**Calculated change in volume per atom and distance to the site's neighbours across point defects in crystals that contain tin**

Calculations with MACE-MPA-0 in MACE 0.3.16 supply the change in volume per atom and distance to the site's neighbours of the 19 point defects in crystals that contain tin gathered in the following table.

| crystal | crystal structure | defect | change in volume (%) | mean distance to neighbours (Å) |
|---|---|---|---|---|
| SiGeSn4N8 | Pm | 25% Al | -7.955 | 1.8886 |
| Si3SnO8 | Immm | Al-doped, cell of 48 atoms | 0.501 | 1.9197 |
| HfZn2SnO6 | R3 | Sb-doped, cell of 40 atoms | -0.572 | 2.0507 |
| Cu2ZnSnS4 | I-42m | O-doped, cell of 32 atoms | -2.434 | 2.1610 |
| Mg2SiSnN4 | I-4 | Sb-doped, cell of 32 atoms | 2.643 | 2.3173 |
| Mg2Sn3O8 | P6_3mc | Au-doped, cell of 26 atoms | 4.225 | 2.3190 |
| Cs2SnI6 | Fm-3m | Cl-doped, cell of 36 atoms | -0.906 | 2.5085 |
| Si3Ge2Sn | P3m1 | As-doped, +1% biaxial strain in the (0001) plane, cell of 24 atoms | -0.152 | 2.5161 |
| Si4GeSn | P3m1 | Mg-doped, cell of 36 atoms | -0.465 | 2.5493 |
| GeSn2C | R3m | 25% P | -1.334 | 2.5608 |
| Si2Sn | P3m1 | 12.5% Al | 1.246 | 2.6323 |
| Cu2ZnSnSe4 | I-4 | Te-doped, cell of 32 atoms | 1.072 | 2.7854 |
| GeSnTeS | R3m | P-doped, cell of 28 atoms | -1.058 | 2.8013 |
| IrSn2 | fluorite | Cd-doped, cell of 24 atoms | -0.132 | 2.8509 |
| CdSnAs2 | R-3m | In-doped, cell of 28 atoms | -0.053 | 2.8697 |
| Mo3Sn | Pm-3n | Pb-doped, cell of 32 atoms | 0.367 | 2.8926 |
| AuSn | NiAs type | Cd-doped, cell of 32 atoms | -0.349 | 2.9131 |
| BaZnSnSb2 | Cmc2_1 | Se-doped, cell of 30 atoms | -0.118 | 3.2157 |
| La3Ag4Sn4 | Immm | Sr-doped, cell of 33 atoms | 0.407 | 3.4079 |

Here the distance to the site's neighbours and the change in volume per atom appear to vary independently of each other.